For 11 crystals that contain lead, the table gives the minimum direct gaps that WC calculations in Quantum ESPRESSO yield. PBE provides the relaxed crystal structures that these calculations start from. The calculations do not produce the mean atomic mass. It follows from the formula.

```
crystal,minimum direct gap (eV),mean atomic mass (u)
Pb3SeS2 (I4/mmm),0.327,127.45
HfTiPb2S6 (Pmm2),1.051,83.31
Cs2GePbCl6 (P4/mmm),1.318,75.84
SrHf2PbO6 (Pmm2),3.264,74.78
HfAl2PbO6 (P-3m1),1.739,53.56
TiSnPb2O6 (Pmm2),1.821,67.70
Pb2Bi2O5 (P2_1/c),2.238,101.37
HgPb2S3 (P-3m1),0.461,118.53
SnPbTeS (Cm),0.312,121.39
Cs2GePbBr6 (P4/mmm),0.997,102.51
Li8PbO6 (R-3),2.363,23.91
```

Of all entries, SrHf2PbO6 has the largest minimum direct gap, at 3.264 eV, and SnPbTeS the smallest minimum direct gap, at 0.312 eV. The mean atomic mass and the minimum direct gap tend to move in opposite directions: a higher mean atomic mass usually comes with a smaller minimum direct gap. The tendency does not hold for SrHf2PbO6 and HfAl2PbO6. Although SrHf2PbO6 has a higher mean atomic mass (74.78 u against 53.56 u), its minimum direct gap is larger than that of HfAl2PbO6 (3.264 eV against 1.739 eV). Although the mean atomic mass of Pb2Bi2O5 (101.37 u) almost equals that of Cs2GePbBr6 (102.51 u), their minimum direct gaps differ clearly: 2.238 eV against 0.997 eV. Splitting the table, we find a mean minimum direct gap of 2.285 eV for the 5 crystals that contain oxygen and of 0.744 eV for all others.